We report the maximum gap near the Fermi level and maximum atomic spin moment of 10 point defects in crystals that contain oxygen. Every value results from a calculation with LDA+U in SIESTA 5.4.2. Before computing these values, we optimize the structures with r2SCAN.

```
crystal  crystal structure                      defect  max. gap near the Fermi level (eV)  max. spin moment of an atom (μB)
YNbO4                 P2/c  Zr-doped, cell of 24 atoms                               3.190                              0.53
LiTaO3                 R3c  Zn-doped, cell of 40 atoms                               2.937                              0.72
HfTiO4            P2_12_12  Nb-doped, cell of 24 atoms                               2.713                              0.46
BaTiO3                P4mm                      25% Mg                               2.630                              0.18
TiNiO3                 R-3  Ga-doped, cell of 40 atoms                               2.373                              1.67
YCuO2                 R-3m  Co-doped, cell of 28 atoms                               2.108                              1.98
TiZnO3                 R3c  Bi-doped, cell of 40 atoms                               1.784                              0.15
Mg3ZnO4               C2/m  Cu-doped, cell of 32 atoms                               1.753                              0.65
PbTiO3                P4mm                    16.7% Ga                               1.275                              0.50
MgMnO2                C2/m  Cr-doped, cell of 32 atoms                               1.128                              4.60
```

In this set, the maximum gap near the Fermi level does not follow the maximum atomic spin moment in any evident way.